The following values of the mean nearest-neighbour distance and net spin moment per atom refer to 13 crystals of space group Pmmm and were obtained from PBE calculations performed with VASP. The mean atomic mass is included for reference. It is derived from the composition, not calculated.

| crystal | mean nearest-neighbour distance (Å) | mean atomic mass (u) | net moment per atom (μB) |
|---|---|---|---|
| MnFePd2 | 2.6941 | 80.91 | 1.905 |
| Mn6CoPt5 | 2.6452 | 113.66 | 2.204 |
| AlCoNiPt | 2.5936 | 84.92 | 0.455 |
| FeNi2Pt | 2.5357 | 92.08 | 1.109 |
| MnZnNi2 | 2.5202 | 59.43 | 1.086 |
| MnNi3 | 2.4890 | 57.75 | 1.272 |
| CaCoSO | 2.1934 | 36.77 | 0.510 |
| MgCoO2 | 2.1027 | 28.81 | 0.000 |
| CoNiO2 | 2.0959 | 37.41 | 0.000 |
| TiNbMo2O8 | 1.9898 | 38.39 | 0.039 |
| TaV3O8 | 1.9715 | 38.48 | 0.330 |
| V3WO8 | 1.9452 | 38.72 | 0.349 |
| Cr3GeO8 | 1.9083 | 29.72 | 0.500 |

The mean nearest-neighbour distance and the mean atomic mass tend to increase together: where the mean nearest-neighbour distance is larger, the mean atomic mass is mostly higher too. The tendency does not hold for CaCoSO and V3WO8. With a mean nearest-neighbour distance of 2.1934 Å, CaCoSO exceeds V3WO8 (1.9452 Å) in this respect, but its mean atomic mass of 36.77 u is lower than that of V3WO8, which is 38.72 u.